The table below lists the distance to the site's neighbours and maximum atomic spin moment of 10 cobalt-doped crystals, calculated with r2SCAN in the unnamed plane-wave code.

<table>
<tr><th>crystal</th><th>crystal structure</th><th>defect</th><th>mean distance to neighbours (Å)</th><th>max. spin moment of an atom (μB)</th></tr>
<tr><td>Au5Sn</td><td>R32</td><td>Co-doped, cell of 24 atoms</td><td>2.87</td><td>2.1</td></tr>
<tr><td>AlCu3Pt4</td><td>I4/mmm</td><td>Co-doped, cell of 32 atoms</td><td>2.66</td><td>2.0</td></tr>
<tr><td>MnAl2FeRh4</td><td>P4/mmm</td><td>Co-doped, cell of 32 atoms</td><td>2.59</td><td>3.9</td></tr>
<tr><td>MnNi</td><td>CsCl type</td><td>Co-doped, cell of 32 atoms</td><td>2.52</td><td>3.8</td></tr>
<tr><td>AlNi</td><td>CsCl type</td><td>Co-doped, cell of 32 atoms</td><td>2.47</td><td>2.1</td></tr>
<tr><td>MgMnCr4Se8</td><td>F-43m</td><td>Co-doped, cell of 28 atoms</td><td>2.45</td><td>4.4</td></tr>
<tr><td>RuS2</td><td>Pnnm</td><td>Co-doped, cell of 24 atoms</td><td>2.33</td><td>1.1</td></tr>
<tr><td>ZnS</td><td>R3m</td><td>Co-doped, cell of 30 atoms</td><td>2.30</td><td>2.4</td></tr>
<tr><td>Fe5SiB2</td><td>I4/mcm</td><td>Co-doped, cell of 32 atoms</td><td>2.14</td><td>2.6</td></tr>
<tr><td>GeO2</td><td>P4_12_12</td><td>Co-doped, cell of 24 atoms</td><td>1.78</td><td>3.1</td></tr>
</table>

Comparing the maximum atomic spin moment with the distance to the site's neighbours, we find no clear pattern connecting the two for these crystals. The distance to the site's neighbours is largest for Co-doped Au5Sn, where it reaches 2.87 Å, and smallest for Co-doped GeO2, where it comes to 1.78 Å.